Films with (11-20) faces that contain selenium: ionisation energy and surface energy

Calculations with r2SCAN in GPAW give the ionisation energy and surface energy of the 6 films with (11-20) faces that contain selenium listed here.

| crystal | crystal structure | film | ionisation energy (eV) | surface energy (J/m²) |
|---|---|---|---|---|
| HfSe(11-20) | WC type | 7.0 Å | 3.58 | 1.526 |
| Sn3TeSe2(11-20) | P-3m1 | 8.7 Å | 4.70 | 0.183 |
| ZrHfSe4(11-20) | R-3m | 9.9 Å | 4.88 | −0.290 |
| MgCdSe2(11-20) | R-3m | 7.9 Å | 5.31 | 0.624 |
| Mg3HgSe2S2(11-20) | P3m1 | 10.4 Å | 6.11 | 0.468 |
| ZnCdSe2(11-20) | P3m1 | 4.1 Å | 6.25 | 0.276 |

The highest surface energy in the table belongs to HfSe(11-20) (1.526 J/m²), the lowest to ZrHfSe4(11-20) (−0.290 J/m²). No consistent pattern links the ionisation energy to the surface energy in these data.